Table of ionisation energy, mean nearest-neighbour distance and minimum direct gap for 6 films that contain fluorine. The calculations were done in SIESTA with AM05.

```
crystal,crystal structure,film,ionisation energy (eV),mean nearest-neighbour distance (Å),minimum direct gap (eV)
SrZnNF(100),P4/nmm,3.7 Å,2.99,2.204,1.16
ZrNF(110),half-Heusler,9.1 Å,4.59,2.148,2.92
BaIF(100),P4/nmm,6.9 Å,4.47,2.885,3.73
PbF2(001),Pnma,11.7 Å,6.31,2.422,4.61
MgF2(110),rutile,9.8 Å,8.40,1.978,5.74
Li2ClF(110),P4/mmm,21.2 Å,7.28,2.147,6.58
```

Of all crystals in the table, BaIF(100) has the largest mean nearest-neighbour distance (2.885 Å) and MgF2(110) the smallest mean nearest-neighbour distance (1.978 Å). Roughly speaking, ionisation energy runs against mean nearest-neighbour distance: a larger mean nearest-neighbour distance mostly goes with a lower ionisation energy. Compare BaIF(100) with SrZnNF(100): mean nearest-neighbour distance is 2.885 Å and 2.204 Å, ionisation energy is 4.47 eV and 2.99 eV. So BaIF(100) has the larger mean nearest-neighbour distance but the higher ionisation energy. ZrNF(110) and Li2ClF(110) sit side by side in mean nearest-neighbour distance, at 2.148 Å and 2.147 Å, but come apart in ionisation energy, at 4.59 eV and 7.28 eV.